Comparison of volume per atom and density across crystals of space group Imm2 that contain oxygen

This table collects the volume per atom and density of 15 crystals of space group Imm2 that contain oxygen. The values come from PET-OMat-S calculations carried out in UPET 0.3.1. Mean atomic masses are taken from the formulas, not from the calculations.

```
crystal,mean atomic mass (u),volume per atom (Å³),density (g/cm³)
LaYAl2O6,37.78,10.80,5.807
Zr3SiO4,45.72,12.70,5.979
Sr2CdWO6,56.75,14.62,6.444
BaSrTi2O6,41.67,12.95,5.342
Mg4Cd3O7,39.03,14.12,4.590
NaNO2,17.25,13.91,2.059
Ti3SiO4,29.46,10.49,4.663
Hf2SiSnO8,52.65,11.48,7.614
Sr2Ca2Bi2O,98.48,30.10,5.432
ZrHf2SiO8,50.36,11.57,7.229
TiFePbBiO6,61.59,13.98,7.314
CrW2TeO12,46.20,13.93,5.508
ScTa2GaO8,50.38,11.71,7.146
Hf3SiO4,78.44,12.74,10.226
Mg2SiH2O5,15.87,12.00,2.197
```

Of all entries, Hf3SiO4 has the highest density, at 10.226 g/cm³. NaNO2 has the lowest, at 2.059 g/cm³. A higher mean atomic mass generally goes with a higher density.

An exception is Sr2Ca2Bi2O. With a higher mean atomic mass than ZrHf2SiO8 (98.48 u and 50.36 u), it has the lower density (5.432 g/cm³ and 7.229 g/cm³). The lower density of Sr2Ca2Bi2O follows from the room its atoms occupy, 30.10 Å³ per atom against 11.57 Å³ for ZrHf2SiO8. This outweighs their greater mass, since density is mean atomic mass divided by volume per atom.